Mean nearest-neighbour distance, net spin moment per atom and density in a set of crystals that contain cadmium

For 18 crystals that contain cadmium we calculated the mean nearest-neighbour distance, net spin moment per atom and density with PBE, using the unnamed plane-wave code, and the results are collected in the following table.

| crystal | structure | mean nearest-neighbour distance (Å) | net moment per atom (μB) | density (g/cm³) |
|---|---|---|---|---|
| TmCd | CsCl type | 3.28 | 0.65 | 8.63 |
| MnCdTe2 | Pmmm | 2.98 | 0.00 | 6.59 |
| V3Cd8Pd | P4/mmm | 2.98 | 0.72 | 8.26 |
| MnCrCd2Pt2 | Cm | 2.70 | 0.00 | 9.84 |
| VCrCd2Pt2 | Cm | 2.66 | 0.00 | 9.92 |
| CrAl3Cd2S8 | R-3m | 2.45 | 0.21 | 3.68 |
| Cr2CdS4 | spinel | 2.44 | 0.86 | 4.18 |
| MnCdCu4Sn2S8 | Amm2 | 2.36 | 0.31 | 4.47 |
| MgCd2CoO4 | P3m1 | 2.03 | 0.38 | 5.39 |
| Cd3FeO4 | Fmmm | 2.02 | 0.31 | 6.28 |
| Zn4CdCuO6 | Cm | 2.00 | 0.08 | 5.70 |
| CdCuF4 | I4/mcm | 2.00 | 0.17 | 5.41 |
| ZnCdNi2O4 | Cm | 1.99 | 0.50 | 5.91 |
| CdCo3O4 | P3m1 | 1.98 | 1.12 | 5.68 |
| ZnCdCu2F8 | Cccm | 1.98 | 0.17 | 5.27 |
| ZnCdCu2F8 | Cmme | 1.98 | 0.17 | 5.24 |
| CdFe3O4 | Fmmm | 1.96 | 1.16 | 5.72 |
| CdNi3Ge4O8 | Pm | 1.92 | 0.37 | 5.13 |

The mean nearest-neighbour distance is almost identical for ZnCdNi2O4 and CdCo3O4, 1.99 Å against 1.98 Å, yet their net spin moments per atom differ clearly, 0.50 μB against 1.12 μB. We see no clear link between the mean nearest-neighbour distance and the net spin moment per atom among these crystals. The mean net spin moment per atom is 0.10 μB for the 3 crystals that contain manganese and 0.46 μB for those that do not.